We use Quantum ESPRESSO 7.5 to calculate, with PBE, the electronic permittivity and effective hole mass of 8 crystals of space group Fm-3m. The table collects the results.

```
crystal,electronic relative permittivity,hole mass (mₑ)
Li3Sb,10.1,0.3
Cs2KScH6,3.2,1.2
Ba2ZrTiO6,5.6,1.2
Sr2ZrTiO6,5.3,1.3
Rb2TeCl6,3.1,2.4
Cs2YAgF6,2.4,2.5
K2PtCl6,3.2,2.6
Cs2TeCl6,3.0,2.7
```

The effective hole mass ranges from 0.3 mₑ for Li3Sb to 2.7 mₑ for Cs2TeCl6. On the whole, the crystals with the higher electronic permittivity have the smaller effective hole mass. Compare Sr2ZrTiO6 and Cs2KScH6. The electronic permittivity of Sr2ZrTiO6 is higher, 5.3 against 3.2, but its effective hole mass is larger: 1.3 mₑ against 1.2 mₑ. On average, the effective hole mass is 2.6 mₑ for the 3 crystals that contain chlorine and 1.3 mₑ for the others.